The table lists 8 point defects in crystals that contain arsenic with their gap between filled and empty levels, defect formation energy and outward shift of the neighbours. We calculate all values with LDA in the unnamed code.

| crystal | crystal structure | defect | gap between filled and empty levels (eV) | defect formation energy (eV) | mean outward shift of neighbours (Å) |
|---|---|---|---|---|---|
| AlGaInAs3 | Cm | In-on-Al antisite (site 2 of 2), cell of 36 atoms | 0.50 | 0.64 | 0.1 |
| GaAlAs2 | Cm | As-on-Ga antisite (site 3 of 3), cell of 24 atoms | 0.00 | 1.97 | 0.1 |
| Ga2In3As2P3 | Imm2 | Ga-on-P antisite (site 2 of 3), cell of 30 atoms | 0.00 | 2.12 | 0.0 |
| MgBe2As2 | P-3m1 | Be-on-Mg antisite, cell of 45 atoms | 0.29 | 1.92 | 0.0 |
| Al5GaAs3P2N | Cm | P-on-As antisite (site 2 of 3), cell of 36 atoms | 0.09 | -0.30 | -0.1 |
| Al3Ga3Sb5As | Cm | As-on-Sb antisite (site 3 of 5), cell of 24 atoms | 0.03 | -0.48 | -0.1 |
| Ga2AsP | R3m | As vacancy (site 1 of 2), cell of 31 atoms | 0.00 | 3.02 | -0.2 |
| Al2AsP | R3m | P vacancy, cell of 51 atoms | 0.00 | 4.21 | -0.2 |

The mean gap between filled and empty levels is 0.02 eV for the 4 crystals that contain phosphorus and 0.20 eV for all others. The defect formation energy and the gap between filled and empty levels tend to move in opposite directions. A higher defect formation energy usually goes with a smaller gap between filled and empty levels. An exception is the In-on-Al antisite in AlGaInAs3 against the As-on-Sb antisite in Al3Ga3Sb5As: the In-on-Al antisite in AlGaInAs3 has the higher defect formation energy of the two (0.64 eV against -0.48 eV), yet its gap between filled and empty levels of 0.50 eV is larger than that of the As-on-Sb antisite in Al3Ga3Sb5As (0.03 eV). The defects have no charge, and their energies assume exchange of atoms with the pure elements.